### Maximum atomic spin moment and maximum gap near the Fermi level of point defects in crystals that contain oxygen

Below are the maximum atomic spin moment and maximum gap near the Fermi level of 10 point defects in crystals that contain oxygen. All values come from PBEsol calculations run in SIESTA. The crystal structures were relaxed beforehand with PBE.

```json
[
  {"crystal": "Ga2CdO4", "crystal structure": "spinel", "defect": "Cd-on-Ga antisite, cell of 28 atoms", "max. spin moment of an atom (μB)": 0.13, "max. gap near the Fermi level (eV)": 0.893},
  {"crystal": "Mg2Zn3O5", "crystal structure": "C2/m", "defect": "N-doped, cell of 30 atoms", "max. spin moment of an atom (μB)": 0.33, "max. gap near the Fermi level (eV)": 1.467},
  {"crystal": "Ta2O5", "crystal structure": "C2/m", "defect": "Ta vacancy, cell of 27 atoms", "max. spin moment of an atom (μB)": 1.38, "max. gap near the Fermi level (eV)": 1.636},
  {"crystal": "YNbO4", "crystal structure": "P2/c", "defect": "N-doped, cell of 24 atoms", "max. spin moment of an atom (μB)": 0.59, "max. gap near the Fermi level (eV)": 2.043},
  {"crystal": "YNbSi2O8", "crystal structure": "I-4", "defect": "B-doped, cell of 24 atoms", "max. spin moment of an atom (μB)": 0.22, "max. gap near the Fermi level (eV)": 2.216},
  {"crystal": "Zr2TiSiO8", "crystal structure": "I-4m2", "defect": "Bi-doped, cell of 48 atoms", "max. spin moment of an atom (μB)": 0.30, "max. gap near the Fermi level (eV)": 2.568},
  {"crystal": "YTaO4", "crystal structure": "C2/c", "defect": "Ta vacancy, cell of 23 atoms", "max. spin moment of an atom (μB)": 1.19, "max. gap near the Fermi level (eV)": 3.333},
  {"crystal": "Zr3GeO8", "crystal structure": "I-42m", "defect": "Zr vacancy (8-fold site), cell of 23 atoms", "max. spin moment of an atom (μB)": 0.54, "max. gap near the Fermi level (eV)": 3.713},
  {"crystal": "SiO2", "crystal structure": "C2", "defect": "Ag-doped, cell of 24 atoms", "max. spin moment of an atom (μB)": 0.37, "max. gap near the Fermi level (eV)": 4.405},
  {"crystal": "LaYAl2O6", "crystal structure": "R32", "defect": "La vacancy, cell of 39 atoms", "max. spin moment of an atom (μB)": 0.32, "max. gap near the Fermi level (eV)": 4.509}
]
```

The maximum atomic spin moment and the maximum gap near the Fermi level show no clear relation in this table. The largest maximum gap near the Fermi level in the table belongs to the La vacancy in LaYAl2O6, at 4.509 eV, and the smallest to the Cd-on-Ga antisite in Ga2CdO4, at 0.893 eV.